**Ionisation energy, electron affinity and band gap of films with (110) faces**

For each of 13 films with (110) faces, ionisation energy, electron affinity and band gap are given. These were obtained with HSE06@PBE, run in GPAW. Prior to these calculations, all structures had been relaxed with PBE.

| crystal | crystal structure | film | ionisation energy (eV) | electron affinity (eV) | band gap (eV) |
|---|---|---|---|---|---|
| Na2Te(110) | antifluorite | 10.4 Å | 5.19 | 2.39 | 2.80 |
| ZnBeO2(110) | I-42d | 4.6 Å | 7.65 | 3.26 | 4.39 |
| SnO2(110) | I-42d | 6.2 Å | 9.01 | 5.85 | 3.16 |
| Na2LiGaAs2(110) | Cmce | 9.2 Å | 4.43 | 3.13 | 1.30 |
| CdS(110) | zinc blende | 8.4 Å | 6.68 | 4.19 | 2.49 |
| MgTe(110) | zinc blende | 11.5 Å | 6.27 | 3.06 | 3.21 |
| InAgS2(110) | I-42d | 6.3 Å | 6.65 | 4.19 | 2.46 |
| NaLiSe(110) | – | 10 Å, Li at the surface | 5.91 | 2.79 | 3.12 |
| SnPb2S3(110) | I4/mmm | 11.9 Å | 4.70 | 3.05 | 1.65 |
| SiO2(110) | C222_1 | 13.1 Å | 7.89 | 4.44 | 3.46 |
| Ga2O3(110) | C2/m | 12.0 Å | 8.20 | 4.75 | 3.45 |
| Ga5Bi2Sb3(110) | – | 11 Å, Bi at the surface | 4.37 | 3.56 | 0.80 |
| ZnO(110) | zinc blende | 4.9 Å | 7.41 | 4.28 | 3.13 |

A larger band gap mostly goes with a higher ionisation energy here. Against this trend, the ionisation energy of ZnBeO2(110) (7.65 eV) is lower than that of SnO2(110) (9.01 eV), even though the band gap of ZnBeO2(110) (4.39 eV) is larger than that of SnO2(110) (3.16 eV). The 5 crystals that contain oxygen have a mean band gap of 3.52 eV, the others a mean of 2.23 eV.